### Minimum optical phonon frequency, maximum zone-centre phonon frequency without LO shift and lattice parameter a across crystals with the Heusler structure

The table below lists 11 crystals with the Heusler structure with their minimum optical phonon frequency, maximum zone-centre phonon frequency without LO shift and lattice parameter a, all calculated with LDA in Quantum ESPRESSO.

```
crystal  min. optical phonon at Γ (cm⁻¹)  max. phonon at Γ, no LO shift (cm⁻¹)   a (Å)
YInAu2                              71.3                                   158  6.8102
Al2CuAg                             95.2                                   245  6.0891
Li2CdPd                            103.8                                   431  6.0362
TaNi2Pb                            111.7                                   161  6.1406
TiInAg2                            116.0                                   187  6.4656
Li2AgPd                            130.5                                   440  5.9073
VCo2Si                             167.8                                   337  5.5426
TiTaRu2                            169.6                                   220  6.1439
TaAlRu2                            177.7                                   310  6.0820
CrCo2Si                            253.7                                   329  5.5152
MnCo2Si                            270.8                                   331  5.5055
```

The lattice parameter a ranges from 5.5055 Å for MnCo2Si up to 6.8102 Å for YInAu2. The lattice parameter a and the maximum zone-centre phonon frequency without LO shift tend to move in opposite directions in this table. Compare Li2CdPd with CrCo2Si: at 6.0362 Å against 5.5152 Å, the lattice parameter a of Li2CdPd is larger, while its maximum zone-centre phonon frequency without LO shift of 431 cm⁻¹ is higher than the 329 cm⁻¹ of CrCo2Si. The same happens with Li2AgPd and MnCo2Si. Although Li2AgPd has the larger lattice parameter a, 5.9073 Å against 5.5055 Å, its maximum zone-centre phonon frequency without LO shift of 440 cm⁻¹ is higher than that of MnCo2Si, which is 331 cm⁻¹.